## Formation energy, mean nearest-neighbour distance and density of crystals of space group I4mm

Below are 8 crystals of space group I4mm. The columns give their formation energy, mean nearest-neighbour distance and density. These values come from PBEsol calculations in SIESTA.

| crystal | formation energy (eV/atom) | mean nearest-neighbour distance (Å) | density (g/cm³) |
|---|---|---|---|
| HfWO5 | -2.6513 | 1.863 | 5.5 |
| ZrWO5 | -2.6113 | 1.872 | 4.3 |
| HfMoO5 | -2.4999 | 1.862 | 4.4 |
| TiWO5 | -2.4799 | 1.848 | 4.3 |
| AlRhRu | -0.3828 | 2.565 | 9.5 |
| SrAgGe3 | -0.3608 | 2.762 | 6.3 |
| SrCdSi3 | -0.1941 | 2.680 | 4.5 |
| CuAg2Mo2 | 0.3984 | 2.661 | 10.5 |

Crystals with a higher formation energy mostly have a larger mean nearest-neighbour distance as well. This is a tendency, not a strict rule. An exception: TiWO5 has a formation energy of -2.4799 eV/atom, above the -2.6513 eV/atom of HfWO5. Its mean nearest-neighbour distance, 1.848 Å, is smaller than the 1.863 Å of HfWO5. SrAgGe3 has the largest mean nearest-neighbour distance in the table, at 2.762 Å. TiWO5 has the smallest, at 1.848 Å. In the series TiWO5 1.848 Å, ZrWO5 1.872 Å, HfWO5 1.863 Å, one element moves down its group. The mean nearest-neighbour distance neither rises nor falls all the way.